Calculated minimum direct gap and volume per atom of crystals of four elements

The following table contains minimum direct gap and volume per atom for 12 crystals of four elements. The values were calculated with VASP at the PBE level. The mean atomic mass is not a result of the calculations but follows directly from the formula.

```
crystal      structure  mean atomic mass (u)  minimum direct gap (eV)  volume per atom (Å³)
AlCo4CuSe8       F-43m                 68.43                      0.4                  18.6
K2TaNbO6           R3m                 44.80                      2.3                  13.2
Li2TiZnO4        P-6m2                 23.89                      0.8                  10.8
Sc3Zn2InO8          Cm                 36.32                      2.2                  12.9
Rb2Sn2I3Cl3       Pmmm                 89.54                      0.2                  42.4
HfTiSn2O8         P3m1                 49.31                      3.7                  28.6
Li2TiWO6            R3                 34.16                      3.0                  10.3
Sc3InBN5           R3m                 33.05                      1.6                  10.6
Ba2ScNbO6         Amm2                 50.85                      1.9                  14.6
MgZr4ZnO10        Amm2                 38.41                      4.4                  13.8
TiCdSi2O7           C2                 29.86                      2.9                  11.8
ZrHfGe2O6         Amm2                 51.10                      3.0                  14.3
```

The volume per atom ranges from 10.3 Å³ for Li2TiWO6 to 42.4 Å³ for Rb2Sn2I3Cl3. Crystals with a higher mean atomic mass tend to have a larger volume per atom as well. An exception is formed by Li2TiWO6 and Li2TiZnO4: the mean atomic mass of Li2TiWO6 (34.16 u) is higher than that of Li2TiZnO4 (23.89 u), yet its volume per atom (10.3 Å³) is smaller than that of Li2TiZnO4 (10.8 Å³). A mean volume per atom of 14.5 Å³ is found for the 9 crystals that contain oxygen, compared with 23.9 Å³ for the remainder.